Computed values of density and volume per atom for crystals of space group Pmm2 that contain tin

The following table gives 14 crystals of space group Pmm2 that contain tin together with their density and volume per atom, as obtained from MACE-MPA-0 calculations run in MACE 0.3.16.

| crystal | density (g/cm³) | volume per atom (Å³) |
|---|---|---|
| GeSn2Pb5 | 7.34 | 38.1 |
| Ge11Sn5 | 5.41 | 26.7 |
| Ge7Sn | 5.24 | 24.8 |
| ZnSnAsP | 4.86 | 24.8 |
| In3Pt3Sn2 | 10.56 | 22.9 |
| In3Cu3Sn2 | 7.44 | 21.5 |
| Zn3Pt3Sn2 | 12.32 | 17.2 |
| CuAg2Pd3Sn2 | 10.20 | 17.0 |
| Sn4TeO7 | 6.30 | 15.7 |
| ZrTiSn2O6 | 5.22 | 15.0 |
| LiInSn2O6 | 5.29 | 14.3 |
| KLaSn2O6 | 6.15 | 13.8 |
| NaLaSn2O6 | 6.04 | 13.6 |
| LiLaSn2O6 | 5.84 | 13.6 |

If we separate out the 3 crystals that contain germanium, their volume per atom averages 29.9 Å³, against 17.2 Å³ for the others. If you compare the density with the volume per atom crystal by crystal, no clear trend appears. The density of a crystal is its mean atomic mass divided by its volume per atom. With the mass in u and the volume in Å³, multiplying by 1.6605 gives the density in g/cm³.